**Calculated distance to the site's neighbours and maximum gap near the Fermi level for point defects in crystals that contain yttrium**

Listed below are 7 point defects in crystals that contain yttrium together with their distance to the site's neighbours and maximum gap near the Fermi level, as obtained from calculations with PBE in VASP.

```
crystal,crystal structure,defect,mean distance to neighbours (Å),max. gap near the Fermi level (eV)
YMn2O4,C2/c,25% Fe,2.0115,0.379
YNbSi2O8,I-4,"In-doped, cell of 24 atoms",2.1051,2.310
YAlO3,R-3c,"Cd-doped, cell of 40 atoms",2.1781,4.477
YAgO2,P6_3/mmc,"Hg-doped, +1.2% biaxial strain in the (0001) plane, cell of 32 atoms",2.2737,1.352
YTaO4,C2/c,12.5% Ti,2.2792,2.824
Y3Sc2Al2N7,R3m,"S-doped, cell of 42 atoms",2.4981,0.342
CsY2AsC,P4mm,"8.33% Ca, +1% biaxial strain in the (001) plane",2.6391,0.455
```

Knowledge of the distance to the site's neighbours of a crystal in this table gives little indication of its maximum gap near the Fermi level. Of all crystals listed, Cd-doped YAlO3 shows the largest maximum gap near the Fermi level (4.477 eV). At the other end of the range stands S-doped Y3Sc2Al2N7, with 0.342 eV.